For 6 crystals of the WC type that contain nitrogen, the density of states near the Fermi level, volume per atom and lattice parameter c were calculated with LAK using VASP 6.6.1 and are given below. Only the chemical formula is needed for the mean atomic mass, so it is not a result of the calculations.

\begin{tabular}{lrrrr}
\hline
crystal & DOS within 0.2 eV of the Fermi level (states/eV per atom) & mean atomic mass (u) & volume per atom (Å³) & c (Å) \\
\hline
ZrN & 0.765 & 52.62 & 12.7 & 2.9326 \\
CrN & 0.735 & 33.00 & 8.2 & 2.6095 \\
MoN & 0.566 & 54.98 & 10.4 & 2.8752 \\
WN & 0.504 & 98.92 & 10.3 & 2.9168 \\
InN & 0.046 & 64.41 & 13.5 & 2.9442 \\
TaN & 0.024 & 97.48 & 11.1 & 2.9171 \\
\hline
\end{tabular}

The highest density of states near the Fermi level belongs to ZrN (0.765 states/eV per atom). The lowest belongs to TaN (0.024 states/eV per atom). In general, the density of states near the Fermi level is lower where the mean atomic mass is higher.

ZrN and CrN run against this tendency. The mean atomic mass is 52.62 u for ZrN and 33.00 u for CrN, but the density of states near the Fermi level of ZrN, 0.765 states/eV per atom, is higher than that of CrN, 0.735 states/eV per atom. A similar mean atomic mass does not imply a similar density of states near the Fermi level: WN and TaN have 98.92 u and 97.48 u in the first, but 0.504 states/eV per atom and 0.024 states/eV per atom in the second.